For this table we calculated the mean nearest-neighbour distance and Fermi velocity of 10 crystals of space group R-3m, using r2SCAN as implemented in VASP.

```
crystal  mean nearest-neighbour distance (Å)  mean Fermi velocity (×10⁵ m/s)
CoNiO2                                 1.832                            3.96
LiNiO2                                 1.989                            1.81
NaWO2                                  2.183                            7.19
Al3Pt                                  2.639                            7.70
FePd                                   2.667                            3.94
RuW                                    2.754                            5.75
SrLi2Ga                                2.826                            4.44
HgZnTe2                                2.913                            5.99
MgAl                                   2.964                           12.10
NaHgBr2                                3.012                            1.79
```

Knowing the mean nearest-neighbour distance of a crystal here tells you little about its Fermi velocity. Of all entries, CoNiO2 has the smallest mean nearest-neighbour distance and NaHgBr2 the largest, at 1.832 Å and 3.012 Å respectively.